Crystals of space group P-4m2: density and lattice parameter a

The table below lists the density and lattice parameter a of 11 crystals of space group P-4m2, calculated with PBE+D3 in SIESTA. The mean atomic mass column is derived from the formula of each crystal, not calculated.

| crystal | density (g/cm³) | mean atomic mass (u) | a (Å) |
|---|---|---|---|
| GaAlP2 | 3.169 | 39.66 | 3.89 |
| MgHgCl4 | 3.749 | 61.12 | 4.13 |
| AlInAs2 | 4.625 | 72.91 | 4.20 |
| GaInAs2 | 5.240 | 83.60 | 4.21 |
| In2AsP | 5.016 | 83.88 | 4.28 |
| ZnCdSe2 | 5.501 | 83.93 | 4.14 |
| GaAlSb2 | 4.739 | 85.06 | 4.40 |
| CdHgS2 | 6.248 | 94.28 | 4.17 |
| HgCdSe2 | 6.854 | 117.74 | 4.35 |
| MgHgI4 | 4.889 | 122.08 | 4.37 |
| HgCdTe2 | 6.868 | 142.05 | 4.59 |

As a rule, though not without exception, a crystal with a higher mean atomic mass also has a larger lattice parameter a. An exception: CdHgS2 has a higher mean atomic mass than In2AsP (94.28 u and 83.88 u), but the lattice parameter a of CdHgS2, 4.17 Å, is smaller than that of In2AsP, 4.28 Å. The tendency fails for ZnCdSe2 and AlInAs2 too. Although the mean atomic mass of ZnCdSe2, 83.93 u, is higher than that of AlInAs2, 72.91 u, the lattice parameter a of ZnCdSe2, 4.14 Å, is smaller than that of AlInAs2, 4.20 Å. The lattice parameter a ranges from 3.89 Å for GaAlP2 to 4.59 Å for HgCdTe2.